We calculated the band gaps of 11 crystals that contain gallium with RPBE, using PySCF 2.15.1. The results are shown in the table below. The crystal structures used here were relaxed beforehand with a different method, PBE. The mean atomic mass is not a result of the calculations. It follows directly from the chemical formula.

```json
[
  {"crystal": "ScAlGa2O6", "structure": "R3", "mean atomic mass (u)": 30.7, "band gap (eV)": 3.777},
  {"crystal": "Al2GaN3", "structure": "Cmc2_1", "mean atomic mass (u)": 27.6, "band gap (eV)": 3.327},
  {"crystal": "ScAl3Ga2N6", "structure": "P3m1", "mean atomic mass (u)": 29.1, "band gap (eV)": 2.884},
  {"crystal": "YAl3Ga2N6", "structure": "P3m1", "mean atomic mass (u)": 32.8, "band gap (eV)": 2.401},
  {"crystal": "GaAlN2", "structure": "R-3m", "mean atomic mass (u)": 31.2, "band gap (eV)": 2.184},
  {"crystal": "Al3Ga2InN6", "structure": "P3m1", "mean atomic mass (u)": 34.9, "band gap (eV)": 1.356},
  {"crystal": "Sc2GaN3", "structure": "P-3m1", "mean atomic mass (u)": 33.6, "band gap (eV)": 0.881},
  {"crystal": "Al3GaB2As6", "structure": "Cm", "mean atomic mass (u)": 51.8, "band gap (eV)": 0.657},
  {"crystal": "Al6GaInB4As12", "structure": "P1", "mean atomic mass (u)": 53.7, "band gap (eV)": 0.497},
  {"crystal": "Al4GaInSb6", "structure": "P3m1", "mean atomic mass (u)": 85.3, "band gap (eV)": 0.232},
  {"crystal": "GaIn3N4", "structure": "P3m1", "mean atomic mass (u)": 58.8, "band gap (eV)": 0.000}
]
```

Of all the crystals in the table, ScAlGa2O6 has the largest band gap, at 3.777 eV, and GaIn3N4 has the smallest band gap, at 0.000 eV. There is a tendency in the table: where the mean atomic mass is higher, the band gap is usually smaller. It is a tendency, not a strict law, so some crystals may not follow it. ScAlGa2O6 does not follow this pattern. Its mean atomic mass of 30.7 u is higher than the 27.6 u of Al2GaN3, yet its band gap, 3.777 eV, is larger than that of Al2GaN3 (3.327 eV). It helps to compare groups. Among the 4 crystals that contain indium, the band gap averages 0.521 eV, whereas the remaining crystals average 2.302 eV.